Results for the distance to the site's neighbours and substitution energy of nickel-doped crystals that contain nitrogen

We calculated the distance to the site's neighbours and substitution energy of 6 nickel-doped crystals that contain nitrogen with MACE-MPA-0, using MACE 0.3.16, and collected the results in the table below.

\begin{tabular}{lrrrr}
\hline
crystal & crystal structure & defect & mean distance to neighbours (Å) & substitution energy (eV) \\
\hline
AlN & zinc blende & Ni-doped, cell of 54 atoms & 2.0739 & 5.216 \\
Ge3N4 & P6\_3/m & Ni-doped, cell of 42 atoms & 1.8911 & 3.617 \\
Ga5InN6 & R3 & Ni-doped, cell of 24 atoms & 2.0119 & 3.365 \\
NbN & WC type & Ni-doped, cell of 36 atoms & 2.2954 & 3.198 \\
V2N3 & P-3m1 & Ni-doped, cell of 35 atoms & 2.1168 & 2.706 \\
VMoN2 & P6\_3/mmc & Ni-doped, cell of 32 atoms & 2.1241 & 2.454 \\
\hline
\end{tabular}

A larger distance to the site's neighbours was, as a rule, accompanied by a lower substitution energy. The comparison of Ni-doped AlN with Ni-doped Ge3N4 ran counter to this: a distance to the site's neighbours of 2.0739 Å against 1.8911 Å came with a substitution energy of 5.216 eV against 3.617 eV, so the substitution energy of Ni-doped AlN was higher. Among these crystals, the substitution energy was highest for Ni-doped AlN, with 5.216 eV, and lowest for Ni-doped VMoN2, with 2.454 eV. Only neutral defects were considered, with energies referenced to atoms exchanged with the pure elements.